# Summary of outward shift of the neighbours and maximum gap near the Fermi level for point defects in crystals that contain carbon

For 8 point defects in crystals that contain carbon, the outward shift of the neighbours and maximum gap near the Fermi level were calculated with PBE, using VASP 6.6.1, and are summarised in the table.

| crystal | crystal structure | defect | mean outward shift of neighbours (Å) | max. gap near the Fermi level (eV) |
|---|---|---|---|---|
| Zn3CS | R32 | S vacancy, cell of 29 atoms | -0.293 | 1.000 |
| Si3Sn2C5 | Cm | Si-on-Sn antisite (site 1 of 2), cell of 30 atoms | -0.214 | 1.214 |
| ZnCdC2O6 | R-3 | Zn-on-Cd antisite, cell of 40 atoms | -0.132 | 3.026 |
| CaCN2 | R-3m | N-on-C antisite, cell of 32 atoms | -0.004 | 3.201 |
| SiC | P3m1 | C vacancy (site 4 of 5), cell of 39 atoms | 0.008 | 0.596 |
| TiSiC2 | R3m | Ti vacancy, cell of 27 atoms | 0.076 | 0.359 |
| Si4SnC5 | Imm2 | Si-on-C antisite (next to 3 Si), cell of 30 atoms | 0.257 | 0.505 |
| Si4PbC5 | R3m | Pb-on-Si antisite (site 4 of 4), cell of 30 atoms | 0.269 | 0.301 |

Crystals with a larger outward shift of the neighbours tend to have a smaller maximum gap near the Fermi level, though not without exceptions. One departure from this is found for the N-on-C antisite in CaCN2 compared with the S vacancy in Zn3CS. The outward shift of the neighbours is larger for the N-on-C antisite in CaCN2 (-0.004 Å against -0.293 Å), but the maximum gap near the Fermi level is larger (3.201 eV against 1.000 eV). The largest maximum gap near the Fermi level in the table is found for the N-on-C antisite in CaCN2 (3.201 eV), the smallest for the Pb-on-Si antisite in Si4PbC5 (0.301 eV).